**Computed formation energy and mean nearest-neighbour distance of selected crystals of space group Cmmm**

The 7 crystals of space group Cmmm in the following table were each treated with PET-OMat-S in UPET 0.3.1, and the table shows the calculated formation energy and mean nearest-neighbour distance.

```
crystal    formation energy (eV/atom)  mean nearest-neighbour distance (Å)
Mg3Sn                          -0.076                                 3.09
WSiGe                          -0.096                                 2.65
FeNi                           -0.033                                 2.50
VCrS4                          -0.586                                 2.32
V2S5                           -0.395                                 2.27
Ag3Rh                           0.165                                 2.80
Al5Co2Ni3                      -0.628                                 2.48
```

On the whole, the formation energy is higher where the mean nearest-neighbour distance is larger. Al5Co2Ni3 and V2S5 go against this tendency. The mean nearest-neighbour distance is larger for Al5Co2Ni3 (2.48 Å) than for V2S5 (2.27 Å), whereas the formation energy of Al5Co2Ni3, -0.628 eV/atom, is lower than that of V2S5, -0.395 eV/atom.

Mg3Sn has the largest mean nearest-neighbour distance in the table, at 3.09 Å, whereas the smallest mean nearest-neighbour distance belongs to V2S5, at 2.27 Å. A similar mean nearest-neighbour distance does not imply a similar formation energy. For FeNi and Al5Co2Ni3 the mean nearest-neighbour distances are 2.50 Å and 2.48 Å, whereas the formation energies are -0.033 eV/atom and -0.628 eV/atom.